For 19 crystals of 5 elements, we calculated the effective hole mass and effective electron mass with PBE+D3(BJ) as implemented in GPAW. The mean atomic mass follows from the formula alone and does not come from the calculations.

\begin{tabular}{lrrrr}
\hline
crystal & structure & hole mass (mₑ) & electron mass (mₑ) & mean atomic mass (u) \\
\hline
AlGa2In5Te3Se5 & Pm & 0.1 & 0.08 & 94.9 \\
Ga3In9TeSe9S2 & P31m & 0.1 & 0.08 & 89.4 \\
GaIn3TeSe2S & P31m & 0.2 & 0.09 & 91.5 \\
Ga6In6TeSe9S2 & P31m & 0.2 & 0.10 & 83.7 \\
GaIn3TeSeS2 & P3m1 & 0.2 & 0.11 & 85.6 \\
Ga6In6TeSe5S6 & P31m & 0.3 & 0.12 & 75.9 \\
AlGa2In3Se4S2 & Cm & 0.3 & 0.13 & 74.2 \\
Al4Ga2SbAs4P & C222 & 0.2 & 0.15 & 58.3 \\
Al3GaIn4Se4S4 & Pm & 0.3 & 0.17 & 65.9 \\
Bi4Sb4Te5SeS6 & Pm & 1.7 & 0.19 & 111.6 \\
KYTaBiO6 & P4mm & 1.1 & 0.46 & 61.4 \\
W2Mo2Te3Se4S & Pm & 1.2 & 0.46 & 107.5 \\
WMo3Te2Se3S3 & Pm & 3.3 & 0.50 & 88.3 \\
Al3Ga5Te2Se3S3 & P3m1 & 0.3 & 0.53 & 63.6 \\
W3MoTe2Se4S2 & Pm & 0.9 & 0.55 & 106.9 \\
Al5Ga3Te2Se3S3 & P3m1 & 0.3 & 0.58 & 58.3 \\
ZrHfSn3Se5S5 & P3m1 & 0.3 & 0.59 & 78.7 \\
Al7GaTe3Se3S2 & Pm & 0.3 & 0.60 & 58.9 \\
Al2AsPSe4S4 & P2 & 0.9 & 0.69 & 50.3 \\
\hline
\end{tabular}

Separating the 8 crystals that contain indium from the rest gives mean effective electron mass values of 0.11 mₑ and 0.48 mₑ, respectively. There is a tendency for the effective electron mass to be larger where the effective hole mass is larger. The tendency does not hold for Bi4Sb4Te5SeS6 and Al7GaTe3Se3S2. Although Bi4Sb4Te5SeS6 has a larger effective hole mass, 1.7 mₑ compared with 0.3 mₑ, its effective electron mass of 0.19 mₑ is smaller than the 0.60 mₑ of Al7GaTe3Se3S2.